This table collects calculated basal-plane product of resistivity and mean free path and bulk modulus for 9 crystals that contain tungsten. The method throughout is r2SCAN, and the program is the unnamed code.

| crystal | structure | basal-plane product of resistivity and mean free path (×10⁻¹⁶ Ω m²) | bulk modulus (GPa) |
|---|---|---|---|
| WGe2 | I4/mmm | 43.7 | 190.51 |
| TaWSi2Ge2 | P4/mmm | 17.9 | 193.15 |
| ZrVWC2 | R3m | 15.8 | 239.47 |
| WMoC | I4_1md | 11.9 | 314.39 |
| TaW2Mo | P4/mmm | 10.7 | 278.74 |
| WMoC | P3m1 | 9.0 | 309.56 |
| TaW2Mo | P4mm | 8.9 | 278.12 |
| TaWN | P3m1 | 7.0 | 319.16 |
| WN | WC type | 5.3 | 400.77 |

As a rule, crystals with a higher bulk modulus have a smaller basal-plane product of resistivity and mean free path, though the tendency is not strict. One exception is WMoC (I4_1md). Its bulk modulus is higher than that of TaW2Mo (P4mm) (314.39 GPa against 278.12 GPa), yet its basal-plane product of resistivity and mean free path is larger (11.9 ×10⁻¹⁶ Ω m² against 8.9 ×10⁻¹⁶ Ω m²). The bulk modulus hardly differs between WGe2 and TaWSi2Ge2, at 190.51 GPa and 193.15 GPa. Their basal-plane products of resistivity and mean free path, 43.7 ×10⁻¹⁶ Ω m² and 17.9 ×10⁻¹⁶ Ω m², differ clearly. Of the crystals listed, WGe2 has the largest basal-plane product of resistivity and mean free path, at 43.7 ×10⁻¹⁶ Ω m², and WN has the smallest basal-plane product of resistivity and mean free path, at 5.3 ×10⁻¹⁶ Ω m².